**Table of formation energy, elastic constant C13, density and elastic constant C33 for crystals that contain zirconium**

I calculated the formation energy, elastic constant C13, density and elastic constant C33 of 18 crystals that contain zirconium with MACE-MPA-0, using MACE 0.3.16, and collected the results in the table below.

```
crystal             formation energy (eV/atom)  C13 (GPa)  density (g/cm³)  C33 (GPa)
ZrSi4C5 (R3m)                          -0.0934        104             3.74     417.13
Zr2Co3Ni (R-3m)                        -0.3415        124             8.34     259.18
ScZr3Al12 (P4mm)                       -0.4595         59             3.87     187.73
ZrCuN2 (R-3m)                          -0.5257         97             6.90     214.05
ZrCrMoN3 (P3m1)                        -0.7484        175             7.51     303.32
Zr2PC (P4/mmm)                         -0.8800         45             5.90     369.05
Zr3Hf2C5 (R-3m)                        -0.9357        151             8.84     529.26
ZrPdSi (P-62m)                         -0.9468        125             7.54     237.44
Zr2HfTiSe8 (I-42m)                     -1.0100         44             5.99     104.78
ZrNbN (P3m1)                           -1.0333        118             7.43     283.05
Zr5NbC3N3 (P3m1)                       -1.2702        156             7.02     455.67
ZrHfCrN3 (I4mm)                        -1.3153        148             9.06     448.43
Zr2CN (P4/mmm)                         -1.3753        122             6.88     520.46
Zr2HfN3 (P-3m1)                        -1.7761        190             9.26     396.41
ZrSi2GeO8 (I-42m)                      -2.4230         97             4.69      57.75
ZrTi2Pb3O9 (P4mm)                      -2.5011         50             7.16      44.99
ZrCdB2O6 (R-3)                         -2.6224         82             4.67     146.49
ZrHfTiSiO8 (I-4)                       -3.3126        122             6.18     266.45
```

The elastic constant C33 is highest for Zr3Hf2C5, at 529.26 GPa, and lowest for ZrTi2Pb3O9, at 44.99 GPa. On the whole, a higher elastic constant C13 goes with a higher elastic constant C33 in this table.

Against this tendency, the elastic constant C33 of ZrCrMoN3 (303.32 GPa) is lower than that of Zr2CN (520.46 GPa), although ZrCrMoN3 has a higher elastic constant C13 (175 GPa against 122 GPa). ZrPdSi and ZrSi4C5 also go against the tendency. ZrPdSi has the higher elastic constant C13 (125 GPa against 104 GPa), yet its elastic constant C33 of 237.44 GPa is lower than that of ZrSi4C5, which is 417.13 GPa. Averaged over the 5 crystals that contain carbon, the elastic constant C33 is 458.31 GPa. For the rest it is 226.93 GPa.